The bulk modulus and volume per atom of 16 crystals of space group I4/mmm were obtained from PET-OMat-S calculations performed with UPET and are collected in the table. The column for the mean atomic mass is given by the formula and does not depend on the calculations.

```
crystal       bulk modulus (GPa)  mean atomic mass (u)  volume per atom (Å³)
Pd5Pt3                    194.19                139.67                  15.3
Ba2HfTe4                   36.00                137.65                  38.9
YGa2Pt2                   115.90                123.70                  18.4
In8CoCuPd2                 70.06                104.49                  21.6
Mg4Cd2P2I5Cl               42.16                 75.28                  27.9
Co2NiAg                   159.63                 71.11                  12.6
AlInCoNi                  139.83                 64.86                  13.7
YIn4N5                    156.29                 61.82                  13.5
FeCo2Ni                   170.68                 58.10                  11.1
YScSi                      69.54                 53.98                  22.8
CrCd2O4                   149.98                 48.69                  12.1
Mg2FeNi4RhC2              177.17                 46.62                  11.4
YSc2N3                    173.69                 36.81                  12.7
Ti4CN2                    215.62                 33.07                  11.1
LaCeB8C4                  219.72                 29.54                   9.3
Mg2ZnN2                   107.46                 28.40                  12.2
```

- A higher bulk modulus is, in most cases, accompanied by a smaller volume per atom.
- Pd5Pt3 goes against this: its bulk modulus is higher than that of CrCd2O4 (194.19 GPa against 149.98 GPa), yet its volume per atom is larger (15.3 Å³ against 12.1 Å³).
- The 3 crystals that contain carbon have a mean bulk modulus of 204.17 GPa, while the mean for the others is 121.95 GPa.
- Among the crystals listed, the bulk modulus is highest for LaCeB8C4, at 219.72 GPa, and lowest for Ba2HfTe4, at 36.00 GPa.